# Maximum atomic spin moment, formation energy and volume per atom of crystals of space group I4/mmm

This table contains 13 crystals of space group I4/mmm. Their maximum atomic spin moment, formation energy and volume per atom were computed with PBE+U in VASP. The column of mean atomic mass is taken from the formulae and does not depend on the calculations.

| crystal | max. spin moment of an atom (μB) | formation energy (eV/atom) | volume per atom (Å³) | mean atomic mass (u) |
|---|---|---|---|---|
| Gd2Zr2Co4Ge7 | 6.92 | -0.56 | 16.35 | 82.74 |
| Gd2Ga9Ru5 | 6.91 | -0.47 | 16.31 | 90.46 |
| Eu2Cu6P5 | 6.69 | -0.49 | 15.85 | 64.62 |
| Ba2NbMnO6 | 3.81 | -3.00 | 13.89 | 51.85 |
| Rb3Fe2F7 | 3.77 | -2.83 | 16.99 | 41.76 |
| Mn2Pb5BiO10 | 3.70 | -1.49 | 15.06 | 84.16 |
| Ba5Mn2BiO10 | 3.69 | -2.52 | 16.43 | 64.75 |
| Sr3Mn2O5F2 | 3.68 | -2.96 | 13.83 | 40.89 |
| Na2Y2Mn3O10 | 2.99 | -2.42 | 11.48 | 32.27 |
| InCo6O8 | 2.62 | -1.24 | 13.76 | 39.76 |
| CaV2F8 | 1.93 | -3.39 | 12.37 | 26.72 |
| Li2LaV2O7 | 0.58 | -2.76 | 10.88 | 30.56 |
| CaV2Ag2O7 | 0.00 | -1.94 | 12.54 | 39.14 |

Crystals with a higher mean atomic mass tend to have a larger maximum atomic spin moment as well. An exception is formed by Mn2Pb5BiO10 and Eu2Cu6P5: Mn2Pb5BiO10 has the higher mean atomic mass (84.16 u against 64.62 u), yet its maximum atomic spin moment is smaller (3.70 μB against 6.69 μB). A similar exception is presented by Ba5Mn2BiO10 in comparison with Ba2NbMnO6. Although a higher mean atomic mass is computed for Ba5Mn2BiO10 (64.75 u, against 51.85 u for Ba2NbMnO6), a maximum atomic spin moment of 3.69 μB is obtained, which is smaller than the value of 3.81 μB for Ba2NbMnO6. Values of maximum atomic spin moment extend from 0.00 μB, calculated for CaV2Ag2O7, up to 6.92 μB, calculated for Gd2Zr2Co4Ge7.

Some of these crystals exist only on paper, and calculations of this kind do not reveal whether all of them can be made.